**Density, lattice parameter a and density of states near the Fermi level across crystals of space group Fm-3m that contain niobium, as calculated**

The density, lattice parameter a and density of states near the Fermi level shown for these 7 crystals of space group Fm-3m that contain niobium are calculated values, obtained with LDA in VASP.

| crystal | density (g/cm³) | a (Å) | DOS within 0.2 eV of the Fermi level (states/eV per atom) |
|---|---|---|---|
| Nb3Ru | 9.90 | 6.34 | 0.55 |
| Nb3Mo | 9.43 | 6.41 | 0.99 |
| Nb3W | 11.57 | 6.43 | 1.02 |
| TaNb3 | 11.11 | 6.50 | 1.40 |
| Ba2TiNbO6 | 6.62 | 8.01 | 0.20 |
| BaSrNb2O6 | 6.46 | 8.04 | 0.24 |
| Sr2NbPbO6 | 6.42 | 8.39 | 0.18 |

At the top stands Sr2NbPbO6, whose lattice parameter a of 8.39 Å is the largest in the table. At the other end lies Nb3Ru, at 6.34 Å. Sorting the table by density reveals a broad trend: crystals with a higher density mostly have a smaller lattice parameter a. The rule does not hold for every pair. Nb3W has a higher density than Nb3Ru (11.57 g/cm³ against 9.90 g/cm³), yet a larger lattice parameter a (6.43 Å against 6.34 Å). The 3 crystals that contain oxygen have a mean lattice parameter a of 8.15 Å, against 6.42 Å for the rest.

Calculations of this kind do not show whether all of these crystals can be made. Some of them exist only on paper.